The table below lists the maximum atomic spin moment and maximum gap near the Fermi level of 12 point defects in crystals that contain nitrogen, all calculated with WC in SIESTA. Structural relaxation had been carried out separately with PBE, prior to the calculations reported here.

```
crystal      crystal structure                                      defect  max. spin moment of an atom (μB)  max. gap near the Fermi level (eV)
Si3Ge3N8                    C2                  Ga-doped, cell of 28 atoms                             0.100                               2.287
Si3N4                   P6_3/m   N vacancy (site 2 of 2), cell of 27 atoms                             0.200                               2.174
SiGeN2O                     Cm                  Al-doped, cell of 30 atoms                             0.232                               3.114
Y2InN3                    Immm                 Y vacancy, cell of 29 atoms                             0.260                               1.420
ScAl3N4                     Cm                  Hf-doped, cell of 32 atoms                             0.262                               2.994
AlB5N6                    P31m   B vacancy (site 2 of 2), cell of 35 atoms                             0.543                               4.017
Al2Ga3InN6                P3m1            N interstitial, cell of 37 atoms                             0.575                               0.422
InAlN2                    P3m1                Al vacancy, cell of 35 atoms                             0.593                               0.581
Ge3N4                   P6_3/m                   C-doped, cell of 28 atoms                             0.601                               0.899
Si5GeN8                     Pm  Si vacancy (site 4 of 5), cell of 27 atoms                             0.854                               3.084
TaNbAl2N4O2                 P1  Al vacancy (site 1 of 2), cell of 29 atoms                             0.879                               2.370
Si2GeN4                     Pm  Ge vacancy (site 2 of 2), cell of 27 atoms                             0.885                               2.809
```

Comparing the maximum gap near the Fermi level with the maximum atomic spin moment across the table reveals no systematic trend. Among these crystals, the Ge vacancy in Si2GeN4 has the largest maximum atomic spin moment, 0.885 μB, and Ga-doped Si3Ge3N8 the smallest maximum atomic spin moment, 0.100 μB. A similar maximum gap near the Fermi level does not guarantee a similar maximum atomic spin moment: Al-doped SiGeN2O and the Si vacancy in Si5GeN8 have 3.114 eV and 3.084 eV, respectively, but 0.232 μB and 0.854 μB.